We consider 10 crystals that contain magnesium. Their effective electron mass and band gap, given in the table, are results of PBEsol calculations carried out in Quantum ESPRESSO 7.5. It should be kept in mind that the mean atomic mass follows from the formula alone and is not a computed result.

```json
[
  {"crystal": "MgPb3Se2S2", "structure": "Cm", "electron mass (mₑ)": 0.2, "band gap (eV)": 0.499, "mean atomic mass (u)": 108.50},
  {"crystal": "Mg3Cd2Te2Se3", "structure": "R3m", "electron mass (mₑ)": 0.1, "band gap (eV)": 0.510, "mean atomic mass (u)": 78.98},
  {"crystal": "Mg3ZnSe4", "structure": "Cmmm", "electron mass (mₑ)": 0.2, "band gap (eV)": 0.380, "mean atomic mass (u)": 56.77},
  {"crystal": "Mg3Zn2HgO6", "structure": "C2", "electron mass (mₑ)": 0.2, "band gap (eV)": 0.929, "mean atomic mass (u)": 41.69},
  {"crystal": "Mg2CdN2", "structure": "P-3m1", "electron mass (mₑ)": 0.1, "band gap (eV)": 0.456, "mean atomic mass (u)": 37.81},
  {"crystal": "MgZn2BeS4", "structure": "R3m", "electron mass (mₑ)": 0.2, "band gap (eV)": 2.641, "mean atomic mass (u)": 36.54},
  {"crystal": "Mg4GaCuO6", "structure": "P2/m", "electron mass (mₑ)": 0.6, "band gap (eV)": 0.513, "mean atomic mass (u)": 27.21},
  {"crystal": "Mg4ZnO5", "structure": "I4/m", "electron mass (mₑ)": 0.3, "band gap (eV)": 3.284, "mean atomic mass (u)": 24.26},
  {"crystal": "Mg4SiGeO8", "structure": "P3m1", "electron mass (mₑ)": 0.4, "band gap (eV)": 3.926, "mean atomic mass (u)": 23.28},
  {"crystal": "CaMg7O2F12", "structure": "Pm", "electron mass (mₑ)": 0.5, "band gap (eV)": 5.045, "mean atomic mass (u)": 21.37}
]
```

The band gap is largest for CaMg7O2F12, which reaches 5.045 eV, and smallest for Mg3ZnSe4, which has 0.380 eV. On the whole, crystals with a larger band gap have a lower mean atomic mass.

The tendency does not hold in every case. Compare MgPb3Se2S2 and Mg3ZnSe4: the former has the larger band gap (0.499 eV against 0.380 eV), but its mean atomic mass is higher (108.50 u against 56.77 u). Grouping the table, we obtain a mean band gap of 0.463 eV for the 3 crystals that contain selenium and of 2.399 eV for all others.